The values of ionisation energy and minimum direct gap in the table come from HSE06 calculations in VASP on 15 single layers. A relaxation with PBEsol precedes these calculations and fixes the structures.

```json
[
  {"crystal": "InBiTeSe2", "ionisation energy (eV)": 6.152, "minimum direct gap (eV)": 0.734},
  {"crystal": "PbSb2Te4", "ionisation energy (eV)": 5.329, "minimum direct gap (eV)": 1.284},
  {"crystal": "Pb2BrN", "ionisation energy (eV)": 6.125, "minimum direct gap (eV)": 1.606},
  {"crystal": "ZrTiSn2S8", "ionisation energy (eV)": 7.170, "minimum direct gap (eV)": 1.843},
  {"crystal": "Na2O", "ionisation energy (eV)": 3.323, "minimum direct gap (eV)": 1.915},
  {"crystal": "Sc2CdSe4", "ionisation energy (eV)": 5.822, "minimum direct gap (eV)": 2.198},
  {"crystal": "WO2", "ionisation energy (eV)": 6.934, "minimum direct gap (eV)": 2.784},
  {"crystal": "NaSbBr4", "ionisation energy (eV)": 7.226, "minimum direct gap (eV)": 2.927},
  {"crystal": "CuCl", "ionisation energy (eV)": 6.695, "minimum direct gap (eV)": 3.301},
  {"crystal": "SnBr2", "ionisation energy (eV)": 6.928, "minimum direct gap (eV)": 3.472},
  {"crystal": "BiBrO", "ionisation energy (eV)": 7.893, "minimum direct gap (eV)": 4.063},
  {"crystal": "InCl3", "ionisation energy (eV)": 9.133, "minimum direct gap (eV)": 5.514},
  {"crystal": "As2O3", "ionisation energy (eV)": 7.002, "minimum direct gap (eV)": 5.645},
  {"crystal": "CaZnCl4", "ionisation energy (eV)": 8.906, "minimum direct gap (eV)": 5.956},
  {"crystal": "ZnCl2", "ionisation energy (eV)": 8.736, "minimum direct gap (eV)": 6.303}
]
```

Of all entries, InCl3 has the highest ionisation energy, at 9.133 eV, and Na2O has the lowest, at 3.323 eV. A larger minimum direct gap tends to go with a higher ionisation energy in this set. One exception involves Na2O and InBiTeSe2. The minimum direct gap of Na2O is larger (1.915 eV against 0.734 eV), but its ionisation energy is lower (3.323 eV against 6.152 eV). The 4 crystals that contain chlorine have a mean ionisation energy of 8.367 eV, the others one of 6.355 eV.